### Ionisation energy and minimum direct gap in a set of films with (100) faces

All values in the table are calculated results: the ionisation energy and minimum direct gap of 6 films with (100) faces, obtained with r2SCAN+D3(BJ) in the unnamed code. Before these calculations, the crystal structures had been relaxed with r2SCAN.

<table>
<tr><th>crystal</th><th>crystal structure</th><th>film</th><th>ionisation energy (eV)</th><th>minimum direct gap (eV)</th></tr>
<tr><td>Sr2GaSbO6(100)</td><td>I4/m</td><td>11.0 Å</td><td>6.2</td><td>1.594</td></tr>
<tr><td>BaLi2GeS4(100)</td><td>I-42m</td><td>16.7 Å</td><td>6.4</td><td>2.529</td></tr>
<tr><td>SrBiIO2(100)</td><td>Cmcm</td><td>11.7 Å</td><td>6.2</td><td>2.037</td></tr>
<tr><td>SrBiClO2(100)</td><td>Cmcm</td><td>5.7 Å</td><td>6.4</td><td>2.859</td></tr>
<tr><td>Cd3SeS2(100)</td><td>Imm2</td><td>4.2 Å</td><td>6.1</td><td>2.420</td></tr>
<tr><td>In5Sb2P3(100)</td><td>Imm2</td><td>8.6 Å</td><td>5.2</td><td>1.367</td></tr>
</table>

Crystals with a higher ionisation energy mostly also have a larger minimum direct gap. One case that goes against this is Sr2GaSbO6(100) compared with Cd3SeS2(100). With an ionisation energy of 6.2 eV against 6.1 eV, Sr2GaSbO6(100) has the higher ionisation energy, but its minimum direct gap of 1.594 eV is smaller than the 2.420 eV of Cd3SeS2(100).